The table below lists volume per atom and density of states near the Fermi level for 15 crystals that contain arsenic, calculated with SCAN in VASP.

```
crystal      structure  volume per atom (Å³)  DOS within 0.2 eV of the Fermi level (states/eV per atom)
NbAs         rock salt                 18.08                                                       0.85
SrNi2As2        I4/mmm                 17.77                                                       0.58
SrFe2As2        I4/mmm                 17.67                                                       0.55
Cr4MoAs4C         P3m1                 12.84                                                       0.50
BaPd2AsP          P4mm                 21.46                                                       0.31
Ag3As       Cu3Au type                 17.19                                                       0.29
In3As2N           Immm                 19.41                                                       0.24
TaAs           WC type                 17.01                                                       0.14
MgSiAs2           P3m1                 23.83                                                       0.14
In3AsPN           P3m1                 22.81                                                       0.10
In5As2N3         I-4m2                 19.95                                                       0.09
In2AsN           P-4m2                 21.19                                                       0.09
MgSnAs2           P3m1                 27.67                                                       0.07
LuIn2Bi2As       P-6m2                 35.96                                                       0.06
ZnBePb2As4       I-42m                 24.69                                                       0.06
```

Density of states near the Fermi level generally runs against volume per atom: crystals whose volume per atom is larger mostly have a lower density of states near the Fermi level. The tendency does not hold for NbAs and TaAs. With volume per atom values of 18.08 Å³ and 17.01 Å³, the density of states near the Fermi level of NbAs is higher: 0.85 states/eV per atom against 0.14 states/eV per atom. Volume per atom is largest for LuIn2Bi2As (35.96 Å³) and smallest for Cr4MoAs4C (12.84 Å³).